Using VASP 6.6.1 with PBE, I obtained effective electron mass, minimum optical phonon frequency and band gap for 14 crystals that contain sulfur. These are listed in the table.

\begin{tabular}{lrrr}
\hline
crystal & electron mass (mₑ) & min. optical phonon at Γ (cm⁻¹) & band gap (eV) \\
\hline
K2BaS2 (P-3m1) & 0.333 & 73.3 & 2.67 \\
NaLuS2 (R-3m) & 0.526 & 112.8 & 2.31 \\
Sr3Se2S (P-6m2) & 0.620 & 34.6 & 2.21 \\
ScPS4 (I-4) & 1.229 & 68.0 & 1.52 \\
Cs2S3 (Cmc2\_1) & 0.712 & 28.3 & 1.38 \\
Al5AgS8 (F-43m) & 0.216 & 91.2 & 1.31 \\
Zr3HfS8 (P-42m) & 0.475 & 23.4 & 0.95 \\
NaAsSeS (R3m) & 0.178 & 47.2 & 0.93 \\
Hf2SN2 (P6\_3/mmc) & 0.450 & 49.2 & 0.90 \\
NaSbSeS (R3m) & 0.199 & 62.1 & 0.83 \\
LiCuS (P6\_3/mmc) & 0.162 & 38.4 & 0.80 \\
GaCuS2 (I-42d) & 0.121 & 76.6 & 0.69 \\
HgPbS2 (P3m1) & 0.178 & 14.3 & 0.61 \\
InAgS2 (I-42d) & 0.076 & 34.7 & 0.34 \\
\hline
\end{tabular}

Sorting by effective electron mass shows a tendency: the crystals with a larger effective electron mass mostly have a larger band gap. An exception is Cs2S3: its effective electron mass (0.712 mₑ) is larger than that of K2BaS2 (0.333 mₑ), yet its band gap (1.38 eV) is smaller than that of K2BaS2 (2.67 eV). Band gaps calculated with PBE are usually smaller than measured ones.